## Computed densities for crystals that contain zirconium

For 12 crystals that contain zirconium I ran r2SCAN calculations in GPAW 26.7.0 to get the densities. The values are in the table. The mean atomic mass is not a result of the calculations. It follows from the formula.

| crystal | density (g/cm³) | mean atomic mass (u) |
|---|---|---|
| ZrTi3Si8 (Amm2) | 4.270 | 38.29 |
| ZrTiMoSi6 (P2) | 5.093 | 44.84 |
| Sr2ZrO4 (I4/mmm) | 5.079 | 47.21 |
| ZrSiS (P4/nmm) | 4.904 | 50.46 |
| ZrSnO3 (cubic perovskite) | 6.035 | 51.59 |
| Zr6HfTiN8 (P2/m) | 7.867 | 55.36 |
| ZrHfO4 (P4/nbm) | 8.370 | 55.62 |
| ZrRuSi (P-62m) | 7.673 | 73.46 |
| ZrTa3C4 (Cmmm) | 12.281 | 85.26 |
| ZrHf6N7 (C2/m) | 12.798 | 90.02 |
| Zr2TaWN2 (P4mm) | 10.770 | 95.88 |
| ZrTiPd2Sn2 (P-4m2) | 7.941 | 98.23 |

I get the lowest density for ZrTi3Si8 (4.270 g/cm³) and the highest density for ZrHf6N7 (12.798 g/cm³). The density and the mean atomic mass tend to rise together in this table, although a few rows break the pattern. I note ZrTa3C4 as an exception. Against ZrTiPd2Sn2, it has the higher density (12.281 g/cm³ against 7.941 g/cm³), while its mean atomic mass is lower (85.26 u against 98.23 u). Why is ZrTiPd2Sn2 less dense than ZrTa3C4 despite the heavier atoms? Its volume per atom is larger: 20.54 Å³ compared with 11.53 Å³. That accounts for it. I split the table: the 3 crystals that contain nitrogen average 10.478 g/cm³ in density, the remaining ones 6.850 g/cm³. Zr6HfTiN8 and ZrTiPd2Sn2 have nearly the same density (7.867 g/cm³ and 7.941 g/cm³), but clearly different mean atomic masses (55.36 u and 98.23 u).